## How crystals that contain scandium compare in mean nearest-neighbour distance and minimum direct gap

CP2K 2026.2 calculations at the LDA level supplied the mean nearest-neighbour distance and minimum direct gap of the 11 crystals that contain scandium collected here. Mean atomic masses are fixed by the formula alone and are not outputs of the calculations.

| crystal | structure | mean nearest-neighbour distance (Å) | minimum direct gap (eV) | mean atomic mass (u) |
|---|---|---|---|---|
| ScB5N6 | P-62m | 1.4978 | 2.443 | 15.25 |
| YScSi2O7 | C2 | 1.7124 | 4.957 | 27.46 |
| ScN | zinc blende | 2.0798 | 2.297 | 29.48 |
| Sc3GaN4 | Pmmm | 2.1724 | 0.332 | 32.58 |
| Sc4InN5 | Immm | 2.2006 | 0.666 | 36.47 |
| Sc3InN4 | Pm-3m | 2.2438 | 0.569 | 38.21 |
| Y6ScGaN8 | C2/m | 2.3174 | 0.487 | 47.51 |
| ScP | zinc blende | 2.5183 | 1.472 | 37.97 |
| ScSb3Te4Se2 | R3m | 2.8799 | 0.458 | 107.86 |
| ScSbTe3 | R3m | 2.8984 | 0.600 | 109.90 |
| ScBi2SbTe6 | R3m | 2.9905 | 0.435 | 135.03 |

Sc3GaN4 has the smallest minimum direct gap in the set, 0.332 eV, while that of YScSi2O7 is the largest, at 4.957 eV. A higher mean atomic mass generally goes with a smaller minimum direct gap here, although individual crystals may not follow it. ScSbTe3 and Sc3GaN4 do not fit the pattern. The mean atomic mass of ScSbTe3, 109.90 u, is higher than that of Sc3GaN4, 32.58 u, but its minimum direct gap is larger: 0.600 eV versus 0.332 eV.